### Calculated maximum atomic spin moment and gap between filled and empty levels of point defects in crystals that contain oxygen

This entry collects calculated values of the maximum atomic spin moment and gap between filled and empty levels for 11 point defects in crystals that contain oxygen. All calculations were carried out in GPAW at the PBE0@PBE level. All structures used here were previously relaxed with PBEsol.

| crystal | crystal structure | defect | max. spin moment of an atom (μB) | gap between filled and empty levels (eV) |
|---|---|---|---|---|
| BaLi2MgAsPO8 | P3 | 16.7% Hg | 0.32 | 1.7 |
| Mg3B2O6 | Pnnm | 12.5% Hg | 0.29 | 2.7 |
| CaCO3 | R-3c | Li interstitial, cell of 41 atoms | 0.20 | 3.6 |
| HfO2 | I4_1/amd | Nb-doped, −0.5% biaxial strain in the (001) plane, cell of 30 atoms | 0.65 | 2.3 |
| Al2O3 | R-3c | Ge-doped, cell of 40 atoms | 0.28 | 2.0 |
| ZrHfO4 | P2_1/m | Hf vacancy, cell of 23 atoms | 0.41 | 2.1 |
| NbGaO4 | Pmc2_1 | Ga vacancy, cell of 23 atoms | 0.38 | 3.9 |
| LuAl3O6 | R3 | Al vacancy (site 2 of 3), cell of 39 atoms | 0.25 | 1.9 |
| BaCaGa4O8 | Imm2 | Ga vacancy, cell of 27 atoms | 0.38 | 1.9 |
| YCd2BiBr2O4 | Pm | 25% S | 0.29 | 1.4 |
| AlGaO3 | R-3 | 8.33% N | 0.27 | 2.9 |

The maximum atomic spin moment does not appear to follow the gap between filled and empty levels in any systematic way for the crystals listed here. The 3 crystals that contain gallium have a mean gap between filled and empty levels of 2.9 eV, against 2.2 eV for the remaining entries.